Calculated volume per atom, formation energy and density of crystals that contain selenium

This table gives calculated values, not measured ones: the volume per atom, formation energy and density of 15 crystals that contain selenium, obtained with LDA in SIESTA.

| crystal | structure | volume per atom (Å³) | formation energy (eV/atom) | density (g/cm³) |
|---|---|---|---|---|
| NaLi7Se4 | P-43m | 18.10 | −1.282 | 3.0 |
| Mg5Se4S | Immm | 19.43 | −1.411 | 4.0 |
| TaW3Se8 | Imm2 | 19.86 | −0.594 | 9.5 |
| Pt2SnSe3S3 | Cm | 20.16 | −0.483 | 7.7 |
| HfTiSe4 | Pc | 20.72 | −1.113 | 7.2 |
| W2TeSe3 | Pmc2_1 | 20.94 | −0.382 | 9.7 |
| ZrSeS2 | Pm | 21.09 | −1.358 | 4.6 |
| CaMg3Se4 | Pm-3m | 21.25 | −1.519 | 4.2 |
| GaSe | P-6m2 | 23.82 | −0.569 | 5.2 |
| Sn2Se3S | R-3m | 24.97 | −0.399 | 5.6 |
| Zn4Hg2Te3Se3 | P3m1 | 26.19 | −0.291 | 6.8 |
| GeSnTeSe | R3m | 26.29 | −0.285 | 6.3 |
| BiSbTeSe2 | P2/m | 28.79 | −0.263 | 7.1 |
| SnSb2Te2Se2 | R3m | 28.89 | −0.252 | 6.4 |
| Hg5Te4Se | Imm2 | 32.42 | −0.125 | 8.2 |

Crystals with a larger volume per atom mostly have a higher formation energy as well. The tendency does not hold between CaMg3Se4 and TaW3Se8: the volume per atom is 21.25 Å³ for CaMg3Se4 and 19.86 Å³ for TaW3Se8, but the formation energy is −1.519 eV/atom for CaMg3Se4 and −0.594 eV/atom for TaW3Se8, so CaMg3Se4 has the lower formation energy. The largest volume per atom belongs to Hg5Te4Se (32.42 Å³), the smallest to NaLi7Se4 (18.10 Å³).